## Current results on substitution energy and gap between filled and empty levels for sulfur-doped crystals that contain selenium

I have now computed substitution energy and gap between filled and empty levels for 10 sulfur-doped crystals that contain selenium with PBEsol, running VASP, and the results are collected in the following table.

| crystal | crystal structure | defect | substitution energy (eV) | gap between filled and empty levels (eV) |
|---|---|---|---|---|
| MgSe2O5 | Pbcn | S-doped, cell of 32 atoms | −1.00 | 2.89 |
| Na3AsSe3 | P2_13 | S-doped, cell of 28 atoms | −0.17 | 1.98 |
| K3SbSe4 | R3c | S-doped, cell of 32 atoms | −0.11 | 1.40 |
| Ba2Bi2Se3O2 | C2/m | S-doped, cell of 27 atoms | 0.01 | 1.30 |
| NaInSe2 | R-3m | S-doped, cell of 28 atoms | −0.17 | 1.09 |
| Mg2GaCuSe4 | I-42m | S-doped, cell of 40 atoms | −0.33 | 0.98 |
| Zn2TeSe | P2 | S-doped, cell of 24 atoms | −0.67 | 0.45 |
| Cd8Te3Se5 | Cm | S-doped, cell of 32 atoms | −0.03 | 0.13 |
| SbAs3Te4Se2 | Pm | S-doped, cell of 40 atoms | 0.10 | 0.00 |
| HfTeSe | – | S-doped, sheet, cell of 36 atoms | −0.42 | 0.00 |

The values of gap between filled and empty levels do not follow the substitution energy in any obvious way. For the 4 entries that contain tellurium, I get a mean gap between filled and empty levels of 0.15 eV. The other crystals give a mean of 1.61 eV.

For the defects, which are neutral, I give energies for atoms exchanged with the pure elements.